Calculated values of elastic constant C33 and shear modulus are given for 17 crystals of space group P3m1. All calculations were carried out in UPET at the PET-OMat-S level.

| crystal | C33 (GPa) | shear modulus (GPa) |
|---|---|---|
| TiV2MoN4 | 759 | 225.66 |
| NbCrW2N4 | 666 | 174.45 |
| CoNiRu | 372 | 111.60 |
| Fe3Ni2Rh | 345 | 53.20 |
| Ni2Ru2SiGe | 319 | 57.74 |
| V3Ga2WC2 | 295 | 116.07 |
| B6Sb5P | 245 | 84.77 |
| AlBAs2 | 238 | 60.93 |
| Mg2ZnCdO4 | 172 | 38.14 |
| Al5InP6 | 160 | 42.79 |
| In3NiCu | 159 | 31.61 |
| AlGa2As2P | 138 | 41.07 |
| Si4Ge3Sn5 | 112 | 30.75 |
| AlGaBiSb | 85 | 23.44 |
| Mn2Cd4Se3S3 | 81 | 15.28 |
| Hg3SeS2 | 80 | 16.49 |
| LaZnAuBi2 | 51 | 16.89 |

In general, the elastic constant C33 is higher where the shear modulus is higher. This does not hold for B6Sb5P compared with Fe3Ni2Rh. With a higher shear modulus, 84.77 GPa versus 53.20 GPa, B6Sb5P nonetheless has a lower elastic constant C33, 245 GPa versus 345 GPa. The lowest shear modulus was calculated for Mn2Cd4Se3S3, 15.28 GPa, whereas TiV2MoN4 reaches the highest shear modulus in the set, 225.66 GPa.